Calculated volume per atom and transverse speed of sound of crystals of space group Amm2 that contain germanium

The volume per atom and transverse speed of sound given here for 20 crystals of space group Amm2 that contain germanium are calculated values, obtained with PET-OMat-S in UPET.

| crystal | volume per atom (Å³) | transverse speed of sound (km/s) |
|---|---|---|
| ZrSiGe2 | 21.0 | 2.7 |
| Mn3Ni3Ge2 | 11.8 | 2.7 |
| Pd4Pt2Ge3 | 15.7 | 1.7 |
| Pd2Pt4Ge3 | 15.8 | 1.5 |
| In8Ge2Sb4SeS | 33.3 | 1.9 |
| Y2Re4SiGeC2 | 16.0 | 2.6 |
| La2Ni4Si3Ge | 16.6 | 2.8 |
| Hf2Co4Si3Ge | 13.6 | 3.2 |
| La2Ni4SiGe3 | 17.2 | 2.5 |
| VMoSi3Ge | 13.7 | 4.6 |
| Ca2AuGe | 25.1 | 2.0 |
| Pd5PtSi2Ge | 15.0 | 2.1 |
| Ti3Co2PtSi2Ge | 14.0 | 3.3 |
| NbWSi2Ge2 | 15.1 | 3.8 |
| Pd5PtGe3 | 15.6 | 1.8 |
| PdPt5SiGe2 | 15.5 | 1.7 |
| ZrTi9Ge6 | 16.6 | 3.6 |
| Si5Ge3 | 21.5 | 4.0 |
| TaWSi2Ge2 | 15.0 | 3.5 |
| Zr4Ta2NiGe2 | 18.6 | 2.7 |

No consistent connection is found here between transverse speed of sound and volume per atom. Among the crystals listed, VMoSi3Ge has the highest transverse speed of sound, at 4.6 km/s, and Pd2Pt4Ge3 the lowest, at 1.5 km/s. Averaged over the 5 crystals that contain palladium, the transverse speed of sound is 1.8 km/s, compared with 3.1 km/s for the rest of the table.